Listed below are 8 crystals that contain sulfur together with their shear modulus, bulk modulus and density, as calculated with LDA using GPAW. Measured volumes are usually slightly larger than those from LDA, and measured densities correspondingly slightly lower.

```json
[
  {"crystal": "Se3S", "structure": "Im-3m", "shear modulus (GPa)": 13.2, "bulk modulus (GPa)": 90, "density (g/cm³)": 5.600},
  {"crystal": "NaNbSeS", "structure": "P-6m2", "shear modulus (GPa)": 51.6, "bulk modulus (GPa)": 82, "density (g/cm³)": 5.217},
  {"crystal": "Mg2SnS3", "structure": "P-3m1", "shear modulus (GPa)": 42.1, "bulk modulus (GPa)": 77, "density (g/cm³)": 3.827},
  {"crystal": "Y4As2S3", "structure": "P-6m2", "shear modulus (GPa)": 33.5, "bulk modulus (GPa)": 74, "density (g/cm³)": 4.652},
  {"crystal": "WS2", "structure": "P6_3/mmc", "shear modulus (GPa)": 48.9, "bulk modulus (GPa)": 64, "density (g/cm³)": 8.027},
  {"crystal": "WMoS4", "structure": "P-6m2", "shear modulus (GPa)": 47.5, "bulk modulus (GPa)": 63, "density (g/cm³)": 6.647},
  {"crystal": "BeCd2Te2S", "structure": "I-4m2", "shear modulus (GPa)": 22.8, "bulk modulus (GPa)": 59, "density (g/cm³)": 5.619},
  {"crystal": "MgCd2Te2S", "structure": "I-4m2", "shear modulus (GPa)": 14.5, "bulk modulus (GPa)": 50, "density (g/cm³)": 5.081}
]
```

Within this set, the density does not follow the bulk modulus in any clear way. Among these crystals, WS2 has the highest density, at 8.027 g/cm³, and Mg2SnS3 the lowest, at 3.827 g/cm³.